**Table of shear modulus and elastic constant C11 for crystals that contain silicon**

The values below were calculated, not measured. They cover shear modulus and elastic constant C11 for 13 crystals that contain silicon and were obtained with PBEsol in the unnamed code.

| crystal | shear modulus (GPa) | C11 (GPa) |
|---|---|---|
| Ca6SiGeO2 (P4/mmm) | 54 | 137 |
| NbSi3N4 (Pm-3m) | 75 | 365 |
| Si2C (Fd-3m) | 54 | 188 |
| ZrRu2Si2 (I4/mmm) | 84 | 306 |
| Mg2TiSiO6 (R3) | 101 | 370 |
| Au2HgSiTe4 (I-42m) | 16 | 69 |
| MnFePdSi (F-43m) | 71 | 269 |
| SrPt2Si (P6_222) | 38 | 176 |
| CdAu2SiTe4 (I-42m) | 16 | 69 |
| Ta2V2Si4As3P (I4mm) | 110 | 368 |
| TiTaSi2 (P-6m2) | 66 | 204 |
| Ti2IrSi2 (P4/mbm) | 125 | 393 |
| TaSiP (P4/nmm) | 112 | 331 |

- On the whole, a higher shear modulus went with a higher elastic constant C11 in this table.
- TaSiP and Mg2TiSiO6 did not fit the tendency. TaSiP had the higher shear modulus, 112 GPa against 101 GPa, and still the lower elastic constant C11, 331 GPa against 370 GPa.
- A mean shear modulus of 97 GPa was found for the 3 crystals that contain titanium, and of 63 GPa for the others.